Mean nearest-neighbour distance and formation energy of crystals of two elements

This table lists the mean nearest-neighbour distance and formation energy of 8 crystals of two elements, which I calculated with PBEsol in the unnamed plane-wave code. Note on the mean atomic mass: it is derived from the formula, not from the calculations.

```
crystal	mean atomic mass (u)	mean nearest-neighbour distance (Å)	formation energy (eV/atom)
FeF2 (P4_2/mnm)	31	1.97	-1.8178
TaC (P6_3/mmc)	96	2.13	-0.4591
AgP2 (P2_1/c)	57	2.28	-0.0439
MoP (P4/nmm)	63	2.44	-0.5969
NiCu (I4_1/amd)	61	2.48	0.0354
AlMo3 (P4/mmm)	79	2.71	0.0207
Ti3In (P4/mmm)	65	2.80	-0.1187
In3Sn (Cm)	116	2.86	0.0764
```

I find the highest formation energy for In3Sn (0.0764 eV/atom) and the lowest formation energy for FeF2 (-1.8178 eV/atom). As a rule, the formation energy is higher where the mean nearest-neighbour distance is larger, though not in every case. Compare Ti3In with NiCu. With 2.80 Å against 2.48 Å, Ti3In has a larger mean nearest-neighbour distance, yet its formation energy of -0.1187 eV/atom is lower than the 0.0354 eV/atom of NiCu.